# Computed Poisson's ratio, elastic constant C11, bulk modulus and volume per atom for crystals that contain scandium

The Poisson's ratio, elastic constant C11, bulk modulus and volume per atom reported here for 14 crystals that contain scandium are calculated values. They were obtained with VASP, using r2SCAN.

| crystal | structure | Poisson's ratio | C11 (GPa) | bulk modulus (GPa) | volume per atom (Å³) |
|---|---|---|---|---|---|
| ScF3 | ReO3 type | 0.30 | 254.5 | 93.78 | 16.50 |
| ScNi3 | Cu3Au type | 0.29 | 233.1 | 160.76 | 12.45 |
| ScPt3 | Cu3Au type | 0.30 | 319.3 | 219.39 | 15.81 |
| Sc3AlSi | Pm-3m | 0.22 | 178.0 | 64.26 | 24.57 |
| Sc2InN3 | P-3m1 | 0.24 | 409.4 | 203.76 | 11.87 |
| Sc3AlN4 | P4/mmm | 0.19 | 449.3 | 216.92 | 10.79 |
| ScInN2 | R-3m | 0.26 | 395.1 | 199.14 | 12.07 |
| ScInO3 | cubic perovskite | 0.36 | 275.5 | 143.57 | 13.01 |
| ScGaAg2S4 | I-42m | 0.41 | 78.9 | 65.46 | 22.80 |
| ScPd3 | Cu3Au type | 0.32 | 216.7 | 160.52 | 15.77 |
| ScGa2N3 | P3m1 | 0.33 | 299.8 | 171.38 | 12.46 |
| Sc3InN4 | Pm-3m | 0.22 | 370.5 | 205.11 | 11.80 |
| ScN | rock salt | 0.19 | 417.5 | 212.69 | 11.47 |
| ScInN2 | P4/mmm | 0.24 | 395.7 | 198.02 | 12.12 |

In general, a higher elastic constant C11 is accompanied by a lower Poisson's ratio. This trend is not followed by ScPt3 and Sc3AlSi. For ScPt3, the elastic constant C11 is 319.3 GPa and the Poisson's ratio is 0.30, while for Sc3AlSi they are 178.0 GPa and 0.22. Thus the elastic constant C11 of ScPt3 is higher, but its Poisson's ratio is higher. An additional case in which the trend is not obeyed is given by ScGa2N3 and ScNi3. Of the two, the higher elastic constant C11 is found for ScGa2N3, at 299.8 GPa versus 233.1 GPa, while the Poisson's ratio of ScGa2N3 is higher, at 0.33 versus 0.29.